Crystals of three elements: minimum direct gap and effective hole mass

The minimum direct gap and effective hole mass given here for 11 crystals of three elements are computed values. They come from rVV10 calculations carried out with VASP. Structural relaxation was done separately, using r2SCAN. The mean atomic mass is given for reference. It is obtained from the formula, not from the calculations.

| crystal | structure | minimum direct gap (eV) | hole mass (mₑ) | mean atomic mass (u) |
|---|---|---|---|---|
| Ga2InP3 | I-4m2 | 1.0 | 0.2 | 57.9 |
| Zn2SeS | P3m1 | 1.2 | 0.3 | 60.4 |
| TiCdN2 | P3m1 | 0.6 | 0.4 | 47.1 |
| TiZnN2 | P3m1 | 1.3 | 0.4 | 35.3 |
| Mg4As2Se | P-6m2 | 0.6 | 0.5 | 46.6 |
| ZrSnO3 | P4mm | 2.1 | 0.5 | 51.6 |
| CaTiN2 | P3m1 | 2.0 | 0.7 | 29.0 |
| TiNiGe | half-Heusler | 1.3 | 0.9 | 59.7 |
| Li7VO6 | R3 | 1.8 | 1.1 | 14.0 |
| Li7TaO6 | R3 | 4.7 | 1.2 | 23.3 |
| Li7NbO6 | R3 | 4.1 | 1.2 | 17.0 |

In this table, minimum direct gap and effective hole mass mostly rise together. A few crystals may depart from this. The trend does not hold for Zn2SeS and Mg4As2Se. Zn2SeS has a larger minimum direct gap than Mg4As2Se (1.2 eV and 0.6 eV). Its effective hole mass of 0.3 mₑ is still smaller than the 0.5 mₑ of Mg4As2Se.

ZrSnO3 and TiNiGe likewise depart from the tendency. Of the two, ZrSnO3 has the larger minimum direct gap (2.1 eV against 1.3 eV). Its effective hole mass (0.5 mₑ) is still smaller than that of TiNiGe (0.9 mₑ). Averaged over the 3 crystals that contain lithium, the minimum direct gap is 3.5 eV. Averaged over the rest, it is 1.3 eV. The series Li7VO6 1.8 eV, Li7NbO6 4.1 eV, Li7TaO6 4.7 eV differs only in one element, taken from successive rows of one group. Each step down the group raises the minimum direct gap.